## A table of effective electron mass and volume per atom for crystals of space group Cm

The table below lists the effective electron mass and volume per atom of 8 crystals of space group Cm, all calculated with revPBE in SIESTA.

```
crystal      electron mass (mₑ)  volume per atom (Å³)
MgZnSi2O6                 0.334                10.005
AlGa5N6                   0.179                11.864
Sc2GaInO6                 0.387                13.476
AlGaIn4N6                 0.056                14.757
AlGa5P6                   0.183                21.572
AlGa5As6                  0.024                24.675
Ga4TeSe2S                 1.485                26.803
Mg2Zn2TeSe3               0.144                28.439
```

For these crystals, volume per atom and effective electron mass do not follow each other in any clear way. The series AlGa5N6 11.864 Å³, AlGa5P6 21.572 Å³, AlGa5As6 24.675 Å³ swaps a single element for the next one down the same group, and the volume per atom goes up each time.